Calculations with MS2 in VASP supply the minimum direct gaps of the 13 crystals that contain germanium gathered in the following table. The structures used here had been relaxed beforehand with PBEsol. Mean atomic masses are taken from the formula rather than from the calculations.

\begin{tabular}{lrr}
\hline
crystal & minimum direct gap (eV) & mean atomic mass (u) \\
\hline
Ru4Si3Ge (R3) & 0.43 & 70 \\
Si3Ge4Sn (P3m1) & 0.20 & 62 \\
In2CdGeO6 (R3) & 1.40 & 51 \\
SiGe (wurtzite) & 1.02 & 50 \\
GeSn3O8 (C2/m) & 1.26 & 46 \\
Zn2GeSnO6 (R3) & 1.59 & 42 \\
ZrGeO4 (Cmmm) & 1.72 & 38 \\
ZrGeO4 (I4\_1/a) & 4.46 & 38 \\
GeO2 (P3\_221) & 3.59 & 35 \\
GeO2 (rutile) & 1.93 & 35 \\
Ti2GeSnO8 (Pmmm) & 1.77 & 35 \\
GeSiC2 (R3m) & 2.27 & 31 \\
Si3GeO8 (C2) & 5.21 & 24 \\
\hline
\end{tabular}

Across the table, the minimum direct gap is largest for Si3GeO8 (5.21 eV) and smallest for Si3Ge4Sn (0.20 eV). In general, a higher mean atomic mass goes with a smaller minimum direct gap, though not in every case. An exception appears with ZrGeO4 (I4_1/a) and GeO2 (rutile). Although ZrGeO4 (I4_1/a) has the higher mean atomic mass (38 u against 35 u), its minimum direct gap of 4.46 eV is larger than the 1.93 eV of GeO2 (rutile). For the 9 crystals that contain oxygen, the minimum direct gap averages 2.55 eV, whereas the other crystals average 0.98 eV.